The mean nearest-neighbour distance, density and formation energy of 13 crystals that contain rhenium appear in the table that follows. They come from calculations with PBE, carried out in VASP 6.6.1. Unlike the other columns, the mean atomic mass needs no calculation beyond the formula itself.

```
crystal             mean atomic mass (u)  mean nearest-neighbour distance (Å)  density (g/cm³)  formation energy (eV/atom)
ReWMoO9 (P2/m)                      50.8                               1.9000            5.550                     −1.8716
Re2WMoO12 (P4mm)                    52.8                               1.8568            6.334                     −1.8107
CrReW2O12 (I4/mmm)                  49.9                               1.8637            6.139                     −1.7799
TiReB (Fmmm)                        81.6                               2.3468           11.498                     −0.5967
YFe2ReSi2 (Cmmm)                    73.8                               2.4972            8.186                     −0.4556
ReMo3Sb2S4 (Pm)                     84.6                               2.4525            7.263                     −0.4434
TaReB4 (P-6m2)                      68.4                               1.9386           12.052                     −0.3610
ScRe2 (P6_3/mmc)                   139.1                               2.7446           13.337                     −0.3427
SrReH9 (P6_3/mmc)                   25.7                               1.7809            4.612                     −0.2517
YRe2 (P6_3/mmc)                    153.8                               2.8256           13.647                     −0.2158
Na2Re2AsP (P4mm)                    87.4                               2.6429            7.673                     −0.1360
RuRe (R-3m)                        143.6                               2.7293           16.566                      0.0519
GaNiPtRe (F-43m)                   127.4                               2.6502           14.767                      0.1762
```

The mean atomic mass and the mean nearest-neighbour distance broadly rise together: the crystals with a higher mean atomic mass are, for the most part, those with a larger mean nearest-neighbour distance. Compare Re2WMoO12 with ReWMoO9. The mean atomic mass of Re2WMoO12 is higher (52.8 u against 50.8 u), while its mean nearest-neighbour distance is smaller (1.8568 Å against 1.9000 Å). The largest mean nearest-neighbour distance in the table belongs to YRe2, at 2.8256 Å, and the smallest to SrReH9, at 1.7809 Å. It should be borne in mind that such calculations cannot tell us whether every one of these crystals can be made. Some exist only on paper.